The following table collects the maximum zone-centre phonon frequency without LO shift, bulk modulus and shear modulus for 18 crystals that contain tin. Every entry comes from a calculation with SevenNet-0 in SevenNet.

| crystal | structure | max. phonon at Γ, no LO shift (cm⁻¹) | bulk modulus (GPa) | shear modulus (GPa) |
|---|---|---|---|---|
| Ba4ZnCdSn2 | R-3m | 62.0 | 20.11 | 6.5 |
| CoRuSn8 | I-4c2 | 166.9 | 65.31 | 13.3 |
| CuAuSn2 | Imm2 | 177.0 | 73.25 | 10.6 |
| NiAgSn2 | P-3m1 | 180.8 | 85.04 | 21.3 |
| Cu2AuSn3 | P6_3/mmc | 191.3 | 76.62 | 16.0 |
| ScTi6Sn6 | P6/mmm | 216.5 | 85.37 | 24.3 |
| Mg6ZnSn | P4/mmm | 229.0 | 40.40 | 8.0 |
| Si9Sn | I-4 | 414.7 | 79.03 | 38.7 |
| SrLa2SnO6 | P2_1/c | 587.5 | 82.96 | 40.1 |
| Mg2GeSnO6 | R3 | 628.0 | 149.08 | 71.6 |
| GeSnPb6C6 | R3m | 629.6 | 84.05 | 15.3 |
| NbSnO4 | Cmmm | 653.0 | 182.43 | 66.6 |
| LiSn2BiO6 | R3 | 668.5 | 104.55 | 52.8 |
| HfRuSn2O6 | C2/m | 714.8 | 105.36 | 57.0 |
| ZrGeSn2O8 | Cmm2 | 740.0 | 182.53 | 89.1 |
| HfSiSn2O8 | Cmm2 | 789.9 | 202.24 | 102.2 |
| HfSi2SnO8 | I-4 | 851.6 | 211.31 | 85.9 |
| SnCO4 | P2 | 1348.2 | 70.36 | 25.8 |

Now compare shear modulus with maximum zone-centre phonon frequency without LO shift. On the whole, the crystals with a higher shear modulus are also the ones whose maximum zone-centre phonon frequency without LO shift is higher. A departure from this is found for Mg2GeSnO6 and SnCO4. Although the shear modulus of Mg2GeSnO6 is higher (71.6 GPa versus 25.8 GPa), its maximum zone-centre phonon frequency without LO shift is lower (628.0 cm⁻¹ versus 1348.2 cm⁻¹). The 9 crystals that contain oxygen have a mean maximum zone-centre phonon frequency without LO shift of 775.7 cm⁻¹. For the others, the mean is 252.0 cm⁻¹. Reading down the maximum zone-centre phonon frequency without LO shift column, SnCO4 has the highest value at 1348.2 cm⁻¹, and Ba4ZnCdSn2 has the lowest at 62.0 cm⁻¹.